# Results for crystals that contain molybdenum: elastic constant C33 and c-axis thermal expansion coefficient at 300 K

This table gives calculated values of the elastic constant C33 and c-axis thermal expansion coefficient at 300 K for 7 crystals that contain molybdenum. All calculations were carried out with PET-OMAD-S in UPET.

```
crystal,C33 (GPa),c-axis thermal expansion coefficient at 300 K (×10⁻⁶/K)
WMoSi4 (P4/mmm),495.56,6.80
TaNbMo2 (P4/mmm),320.94,6.75
Ta2MoN3 (P-6m2),685.21,5.64
WMo (P4/nmm),437.76,5.26
MoC (WC type),760.87,4.99
VMoC2 (P-3m1),715.56,2.15
TaMoC2 (P-3m1),691.49,0.99
```

At the top of the range for elastic constant C33 is MoC, with 760.87 GPa. At the bottom is TaNbMo2, with 320.94 GPa. On the whole, the elastic constant C33 is lower where the c-axis thermal expansion coefficient at 300 K is larger.

The trend does not hold everywhere. Compare MoC and TaMoC2, with a c-axis thermal expansion coefficient at 300 K of 4.99 ×10⁻⁶/K and 0.99 ×10⁻⁶/K respectively. Although MoC has the larger c-axis thermal expansion coefficient at 300 K, its elastic constant C33 of 760.87 GPa is higher than the 691.49 GPa found for TaMoC2. The mean elastic constant C33 is 722.64 GPa among the 3 crystals that contain carbon and 484.87 GPa among the remainder.